### Notes on Young's modulus and lattice parameter a in crystals with the cubic perovskite structure that contain oxygen

Calculated Young's modulus and lattice parameter a for 13 crystals with the cubic perovskite structure that contain oxygen (PBE, GPAW).

| crystal | Young's modulus (GPa) | a (Å) |
|---|---|---|
| SrGeO3 | 287 | 3.86 |
| CaTiO3 | 260 | 3.89 |
| BaNbO3 | 232 | 4.12 |
| SrSnO3 | 222 | 4.10 |
| SrNbO3 | 219 | 4.06 |
| BaRuO3 | 218 | 4.04 |
| CaSnO3 | 213 | 4.06 |
| AlInO3 | 213 | 3.72 |
| MgSnO3 | 185 | 4.02 |
| CaMoO3 | 171 | 3.95 |
| BaIrO3 | 160 | 4.07 |
| CrPbO3 | 136 | 3.88 |
| MoPbO3 | 135 | 4.02 |

- BaNbO3 has the largest lattice parameter a, at 4.12 Å. AlInO3 has the smallest, at 3.72 Å.
- In this table the Young's modulus and the lattice parameter a show no clear relation.
- In the series MgSnO3 4.02 Å, CaSnO3 4.06 Å, SrSnO3 4.10 Å, where a single element is exchanged down its group, each step increases the lattice parameter a.